The table lists the band gaps of 6 crystals of space group P2/m that contain nitrogen, calculated with LDA in FLEUR. All crystal structures had been relaxed with another method, PBE, before these runs. Unlike the other columns, the mean atomic mass is taken from the formula.

| crystal | mean atomic mass (u) | band gap (eV) |
|---|---|---|
| ScAl2GaN4 | 28.1 | 1.3 |
| La4N3F3 | 65.5 | 0.8 |
| Sc7InN8 | 33.8 | 0.3 |
| HfWMo2N4 | 76.3 | 0.0 |
| Ti8Al4CN3 | 34.1 | 0.0 |
| Zr2HfN3 | 67.2 | 0.0 |

A higher mean atomic mass tends to go with a smaller band gap. One exception is La4N3F3 compared with Sc7InN8: a higher mean atomic mass (65.5 u against 33.8 u), but a larger band gap (0.8 eV against 0.3 eV). Band gaps from LDA are usually smaller than measured ones. Calculations like these leave open whether all the crystals can be made. Some of them exist only on paper.